**Mean nearest-neighbour distance, density and formation energy for crystals that contain sulfur: calculated values**

We computed mean nearest-neighbour distance, density and formation energy with LDA in SIESTA for 14 crystals that contain sulfur, and the table gives the results.

```
crystal               mean nearest-neighbour distance (Å)  density (g/cm³)  formation energy (eV/atom)
CaSO4 (P6_222)                                      1.627              2.7                     −2.6450
AlInS3 (R-3c)                                       2.400              4.2                     −0.9117
Ga2GeS4 (R-3m)                                      2.454              4.4                     −0.6166
BaSO3 (P2_1/m)                                      1.782              4.8                     −2.6803
Zr3HfS4O4 (Cmmm)                                    2.215              5.4                     −2.7599
Cd2PbSeS2 (P3m1)                                    2.587              5.7                     −0.5226
In4Te3S3 (R3m)                                      2.774              6.2                     −0.4343
AlPbS2F (P4/mmm)                                    2.307              6.2                     −1.6432
Ag4GeSe2S2 (P-42_1m)                                2.438              6.5                     −0.0456
Sn2Pb2SeS3 (Cm)                                     2.902              6.8                     −0.6119
W2Mo2Se7S (P3m1)                                    2.509              8.2                     −0.6671
Pd3Pb2S2 (R-3m)                                     2.498              9.6                     −0.5093
Re2Se3S (P3m1)                                      2.484              9.8                     −0.1764
Pt2TeS (R3m)                                        2.466             11.9                     −0.2835
```

Of all entries, Ag4GeSe2S2 has the highest formation energy, at −0.0456 eV/atom, and Zr3HfS4O4 the lowest, at −2.7599 eV/atom. The density and the formation energy move in the same direction for most of these crystals, with a higher density generally meaning a higher formation energy.

The tendency does not hold for W2Mo2Se7S compared with In4Te3S3. Although the density of W2Mo2Se7S is higher, at 8.2 g/cm³ against 6.2 g/cm³, its formation energy of −0.6671 eV/atom is lower than the −0.4343 eV/atom of In4Te3S3. Among the crystals that contain oxygen, 3 in number, the mean formation energy is −2.6951 eV/atom. For the other crystals it is −0.5838 eV/atom.